Calculated outward shift of the neighbours, gap between filled and empty levels and defect formation energy of sulfur vacancies

The outward shift of the neighbours, gap between filled and empty levels and defect formation energy were calculated for 11 sulfur vacancies. The method is PBE. The program is Quantum ESPRESSO.

<table>
<tr><th>crystal</th><th>crystal structure</th><th>defect</th><th>mean outward shift of neighbours (Å)</th><th>gap between filled and empty levels (eV)</th><th>defect formation energy (eV)</th></tr>
<tr><td>KS</td><td>P-62m</td><td>S vacancy (site 1 of 2), cell of 35 atoms</td><td>−0.9</td><td>1.49</td><td>0.899</td></tr>
<tr><td>SiS2</td><td>I-42d</td><td>S vacancy, cell of 23 atoms</td><td>−0.3</td><td>2.63</td><td>1.238</td></tr>
<tr><td>Mg2SeS</td><td>R3m</td><td>S vacancy (site 2 of 2), cell of 31 atoms</td><td>−0.1</td><td>1.45</td><td>4.372</td></tr>
<tr><td>MgHgS2</td><td>R3m</td><td>S vacancy (next to 1 Hg and 3 Mg), cell of 27 atoms</td><td>−0.1</td><td>1.08</td><td>2.333</td></tr>
<tr><td>Cd3SeS2</td><td>P3m1</td><td>S vacancy (site 2 of 2), cell of 23 atoms</td><td>−0.1</td><td>1.00</td><td>2.672</td></tr>
<tr><td>Zn2CdS3</td><td>P3m1</td><td>S vacancy (site 6 of 6), cell of 35 atoms</td><td>−0.1</td><td>1.34</td><td>3.084</td></tr>
<tr><td>Zn2SeS</td><td>P-4m2</td><td>S vacancy, cell of 31 atoms</td><td>0.0</td><td>1.76</td><td>3.530</td></tr>
<tr><td>ZrSO</td><td>P4/nmm</td><td>S vacancy, cell of 23 atoms</td><td>0.0</td><td>0.00</td><td>2.846</td></tr>
<tr><td>PbS</td><td>I4/mmm</td><td>S vacancy, +2.25% biaxial strain in the (001) plane, cell of 31 atoms</td><td>0.0</td><td>0.00</td><td>1.066</td></tr>
<tr><td>LiYS2</td><td>R-3m</td><td>S vacancy, cell of 27 atoms</td><td>0.1</td><td>0.01</td><td>4.534</td></tr>
<tr><td>LiCrSeS</td><td>R3m</td><td>S vacancy, cell of 27 atoms</td><td>0.2</td><td>0.00</td><td>3.005</td></tr>
</table>

Crystals with a larger outward shift of the neighbours mostly have a smaller gap between filled and empty levels. The tendency does not hold for the S vacancy in Zn2SeS and the S vacancy in MgHgS2. The outward shift of the neighbours of the S vacancy in Zn2SeS is larger (0.0 Å, against −0.1 Å for the S vacancy in MgHgS2). Its gap between filled and empty levels is larger (1.76 eV, against 1.08 eV).